## The density of states near the Fermi level, outward shift of the neighbours and maximum shift of a host atom of point defects in crystals that contain tin from calculation

For 12 point defects in crystals that contain tin, the density of states near the Fermi level, outward shift of the neighbours and maximum shift of a host atom listed in the table are results of calculations carried out with VASP at the r2SCAN level.

```
crystal    crystal structure                                                       defect  DOS within 0.4 eV of the Fermi level (states/eV per atom)  mean outward shift of neighbours (Å)  max. shift of a host atom (Å)
Si4GeSnC4               P3m1                    C vacancy (site 3 of 4), cell of 29 atoms                                                       0.10                                 -0.20                           1.04
Si5Sn3                  P3m1         Sn vacancy (next to 1 Si and 3 Sn), cell of 31 atoms                                                       0.23                                 -0.48                           0.58
Ge5Sn                   P3m1                                 Sn vacancy, cell of 23 atoms                                                       0.22                                 -0.29                           0.45
Ge2Sn5C3                P3m1                   Ge vacancy (site 1 of 2), cell of 29 atoms                                                       0.15                                 -0.36                           0.40
SrSnP                 P4/nmm                                  P vacancy, cell of 23 atoms                                                       0.24                                 -0.17                           0.29
ZnSnAs2                  R3m                          As-on-Zn antisite, cell of 28 atoms                                                       0.19                                  0.11                           0.24
Si3GeSnC3               P3m1                          Si-on-Sn antisite, cell of 32 atoms                                                       0.12                                 -0.20                           0.23
Si2GeSn                 P3m1  Sn-on-Si antisite (next to 3 Ge and 1 Si), cell of 32 atoms                                                       0.07                                  0.14                           0.16
LiPd2Sn              Heusler                          Sn-on-Li antisite, cell of 32 atoms                                                       0.37                                 -0.02                           0.10
Hf2SnC              P6_3/mmc                          Sn-on-Hf antisite, cell of 32 atoms                                                       0.31                                  0.08                           0.09
Li2AgSn              Heusler                                 Ag vacancy, cell of 31 atoms                                                       0.31                                 -0.04                           0.08
GaSnTe2               P4/mmm                                 Sn vacancy, cell of 31 atoms                                                       0.46                                 -0.01                           0.06
```

The largest maximum shift of a host atom in the set belongs to the C vacancy in Si4GeSnC4 (1.04 Å), and the smallest to the Sn vacancy in GaSnTe2 (0.06 Å). Taken together, the entries show the maximum shift of a host atom falling as the outward shift of the neighbours grows in most cases, so that a larger outward shift of the neighbours mostly goes with a smaller maximum shift of a host atom. One departure from the trend concerns the As-on-Zn antisite in ZnSnAs2 and the Ag vacancy in Li2AgSn. Although the outward shift of the neighbours of the As-on-Zn antisite in ZnSnAs2 is larger, at 0.11 Å compared with -0.04 Å, its maximum shift of a host atom is larger, 0.24 Å against 0.08 Å. The 4 crystals that contain silicon have a mean maximum shift of a host atom of 0.50 Å, compared with 0.21 Å for the remainder.